# Calculated work function and density of states near the Fermi level for films that contain aluminium

The table lists the work function and density of states near the Fermi level of 10 films that contain aluminium, all calculated with LDA in CP2K. No relaxation was performed at this stage. The structures had already been relaxed with r2SCAN.

```
crystal            crystal structure    film  work function (eV)  DOS within 0.2 eV of the Fermi level (states/eV per atom)
MgAlB4(100)                     Immm   6.1 Å                 4.9                                                      0.282
ScAl2GaP4(110)                P4/mmm   5.2 Å                 5.0                                                      0.305
Al2Cu(101)                    I4/mcm   5.6 Å                 4.6                                                      0.309
AlCu3(100)                      Pmmn   8.3 Å                 5.1                                                      0.380
Al2GaInTe3Se(010)               Immm  11.7 Å                 4.5                                                      0.422
Al5Mo(10-10)                  P6_322   8.5 Å                 4.3                                                      0.510
Al4Ni5Cu(101)                 P4/mmm  11.3 Å                 4.4                                                      0.529
CrAl(101)                     P4/nmm  10.6 Å                 3.9                                                      0.692
TiAl2(010)                      Pmmn   7.5 Å                 4.0                                                      0.803
Sc3Al(0001)                 P6_3/mmc   9.9 Å                 3.9                                                      1.672
```

The work function and the density of states near the Fermi level broadly run against each other: crystals whose work function is larger mostly have a lower density of states near the Fermi level. AlCu3(100) and MgAlB4(100) do not fit the pattern. With 5.1 eV, AlCu3(100) has a larger work function than MgAlB4(100) with 4.9 eV, yet the density of states near the Fermi level of AlCu3(100) (0.380 states/eV per atom) is higher than that of MgAlB4(100) (0.282 states/eV per atom).